## Point defects in crystals that contain tin: calculated change in volume per atom and distance to the site's neighbours

In what follows, 11 point defects in crystals that contain tin are compared by their change in volume per atom and distance to the site's neighbours, all calculated with WC in SIESTA.

```
crystal,crystal structure,defect,change in volume (%),mean distance to neighbours (Å)
HfSnO4,Cmmm,"6.25% F, +3% biaxial strain in the (001) plane",1.4,2.2522
Cu3Sn,P6_3/mmc,25% Pb,2.0,2.7912
SnO2,P4_2/mnm,"In-doped, +3% biaxial strain in the (001) plane, cell of 24 atoms",0.6,2.1619
ScSn3,P6_3/mmc,16.7% Lu,0.7,3.2832
ZnSnO3,R-3,7.14% Ta,0.3,2.0113
NiSnF6,R-3,"Pt-doped, cell of 32 atoms",-2.3,1.9703
Ta3Sn,Pm-3n,25% In,0.1,2.9593
Li2ZnSnS4,I-4,"Ga-doped, cell of 32 atoms",-1.7,2.3030
Sn4Se3S5,R3m,25% Ga,-5.2,2.5407
Si3Ge2Sn,P3m1,25% As,1.0,2.4799
Ge3Sn,P6_3mc,4.17% Ga,-0.3,2.5292
```

With 2.0 %, Cu3Sn with 25% Pb has the largest change in volume per atom in the table, and Sn4Se3S5 with 25% Ga has the smallest, at -5.2 %. Across these crystals, the change in volume per atom does not follow the distance to the site's neighbours in any evident way. Although Sn4Se3S5 with 25% Ga and Ge3Sn with 4.17% Ga are almost alike in distance to the site's neighbours, at 2.5407 Å and 2.5292 Å, their changes in volume per atom of -5.2 % and -0.3 % are clearly apart.